For 18 films with (100) faces that contain tellurium I calculated the band gap, mean nearest-neighbour distance, electron affinity and surface energy with PBEsol, using the unnamed plane-wave code. The results are in the table.

| crystal | crystal structure | film | band gap (eV) | mean nearest-neighbour distance (Å) | electron affinity (eV) | surface energy (J/m²) |
|---|---|---|---|---|---|---|
| La2SbTe3(100) | P4/nmm | 8.8 Å | 0.278 | 3.0875 | 4.284 | 0.704 |
| KAgTe(100) | P4/nmm | 14.2 Å | 0.846 | 2.9720 | 2.703 | 0.293 |
| Sn2Pb3Te4Se(100) | I4mm | 4.5 Å | 0.948 | 2.9397 | 3.663 | 0.253 |
| MgZnHgTe3(100) | Imm2 | 11.2 Å | 1.191 | 2.6888 | 4.008 | 0.279 |
| ZnCd4Te4Se(100) | I-4m2 | 9.0 Å | 1.347 | 2.6694 | 3.937 | 0.276 |
| MgZn2Hg2Te5(100) | I-4m2 | 8.9 Å | 1.027 | 2.6655 | 4.027 | 0.250 |
| Cd5Te3Se2(100) | I-4m2 | 4.5 Å | 1.746 | 2.6413 | 3.662 | 0.249 |
| Zn2CdTe3(100) | I-4m2 | 6.6 Å | 1.437 | 2.6315 | 3.730 | 0.324 |
| MgZn2Te3(100) | Imm2 | 10.9 Å | 1.930 | 2.6237 | 3.435 | 0.333 |
| Ag2HgSiTe4(100) | I-42m | 9.4 Å | 0.390 | 2.5945 | 4.788 | 0.424 |
| Al2CuAgTe4(100) | I-42m | 9.1 Å | 0.578 | 2.5455 | 4.404 | 0.815 |
| Zn4CdTe4Se(100) | Imm2 | 6.4 Å | 1.584 | 2.5351 | 3.731 | 0.355 |
| CdCu2SiTe4(100) | I-42m | 12.2 Å | 0.579 | 2.5286 | 4.620 | 0.615 |
| Mg2Cd2HgTeSe4(100) | C2 | 4.8 Å | 1.336 | 2.5275 | 4.376 | 0.554 |
| Cu2SiTe3(100) | Imm2 | 4.2 Å | 0.639 | 2.4636 | 3.960 | 0.358 |
| Zn4CdTeSe4(100) | Imm2 | 8.2 Å | 1.547 | 2.4385 | 3.872 | 0.340 |
| Ag2GeTeS2(100) | Imm2 | 6.2 Å | 0.471 | 2.3462 | 4.736 | 0.331 |
| Zn4TeSe2S(100) | I-42m | 8.5 Å | 0.505 | 2.3333 | 4.158 | 0.874 |

Ag2HgSiTe4(100) had the largest electron affinity in the table (4.788 eV), and KAgTe(100) had the smallest electron affinity (2.703 eV). Crystals with a larger band gap mostly had a smaller electron affinity. Zn4CdTeSe4(100) and KAgTe(100) did not fit this. The band gap of Zn4CdTeSe4(100) was larger (1.547 eV against 0.846 eV), but its electron affinity was larger, 3.872 eV against 2.703 eV. Mg2Cd2HgTeSe4(100) and Cu2SiTe3(100) broke the trend as well: Mg2Cd2HgTeSe4(100) had the larger band gap (1.336 eV against 0.639 eV), yet its electron affinity was larger than that of Cu2SiTe3(100) (4.376 eV against 3.960 eV). For the 3 crystals that contain silicon, the electron affinity averaged 4.456 eV, compared with 3.915 eV for the remaining ones.